Mean nearest-neighbour distance and formation energy in a set of crystals that contain tin

Here are 12 crystals that contain tin. The columns show mean nearest-neighbour distance and formation energy. These are calculated values. The method is PBE, and the program is SIESTA 5.4.2. The mean atomic mass comes straight from the chemical formula. It is not part of the calculations.

| crystal | structure | mean atomic mass (u) | mean nearest-neighbour distance (Å) | formation energy (eV/atom) |
|---|---|---|---|---|
| MgCu4Sn | F-43m | 66 | 2.639 | −0.1340 |
| Si3Ge4Sn2C | R3m | 62 | 2.387 | 0.2881 |
| Si5Ge4SnC2 | Cm | 48 | 2.159 | 0.2597 |
| SiGeSnO6 | P1 | 35 | 1.731 | −1.7591 |
| Ni6Sn2BiSb | Pmm2 | 92 | 2.515 | 0.0777 |
| CuAuSi4Sn4 | C2 | 85 | 2.576 | 0.1923 |
| SiSn6O8 | P6_3mc | 58 | 1.986 | −1.5632 |
| BaSnTeO2 | P4/mmm | 83 | 2.561 | −1.1541 |
| InNiAuSn | P3m1 | 122 | 2.659 | −0.1132 |
| Zn4SiSnO8 | P2/m | 38 | 1.958 | −1.7640 |
| Ba3HfSn2O9 | P4/mmm | 65 | 2.274 | −2.6008 |
| Cu2SnBi | Pmmn | 114 | 2.687 | 0.2170 |

Cu2SnBi has the largest mean nearest-neighbour distance in the table, at 2.687 Å. SiGeSnO6 has the smallest, at 1.731 Å. The mean nearest-neighbour distance and the mean atomic mass tend to rise together. A larger mean nearest-neighbour distance usually comes with a higher mean atomic mass. Some crystals may not follow. An exception is MgCu4Sn compared with Ni6Sn2BiSb. Its mean nearest-neighbour distance is larger: 2.639 Å versus 2.515 Å. Its mean atomic mass is lower: 66 u versus 92 u.